# Crystals of space group I-42m compared by effective electron mass and minimum direct gap

In this section we look at 7 crystals of space group I-42m, whose effective electron mass and minimum direct gap were calculated with PBE in GPAW and are given in the table below. The geometries entering these calculations come from a prior relaxation with PBEsol. The column for the mean atomic mass requires no calculation, as it is given by the formula of each crystal.

| crystal | mean atomic mass (u) | electron mass (mₑ) | minimum direct gap (eV) |
|---|---|---|---|
| BaCaHf2O6 | 63 | 0.97 | 4.2 |
| LaLuAl2O6 | 46 | 0.73 | 3.9 |
| CaCu2SiTe4 | 88 | 0.54 | 1.3 |
| LaAl2BiO6 | 50 | 0.30 | 2.7 |
| KAg2PS4 | 52 | 0.24 | 1.8 |
| LiGa2AgS4 | 48 | 0.24 | 1.6 |
| CaCu2SnSe4 | 75 | 0.09 | 0.4 |

On the whole, crystals with a larger minimum direct gap also tend to have a larger effective electron mass, although the trend is not without exceptions. Looking closely, KAg2PS4 and CaCu2SiTe4 do not fit the pattern. The minimum direct gap is 1.8 eV for KAg2PS4 and 1.3 eV for CaCu2SiTe4, while the effective electron mass is 0.24 mₑ for KAg2PS4 and 0.54 mₑ for CaCu2SiTe4, so the effective electron mass of KAg2PS4 is smaller. Among the crystals, 3 contain oxygen. Their effective electron mass averages 0.67 mₑ, and that of the others averages 0.28 mₑ. Of the crystals in the table, BaCaHf2O6 has the largest effective electron mass, 0.97 mₑ, and CaCu2SnSe4 the smallest, 0.09 mₑ.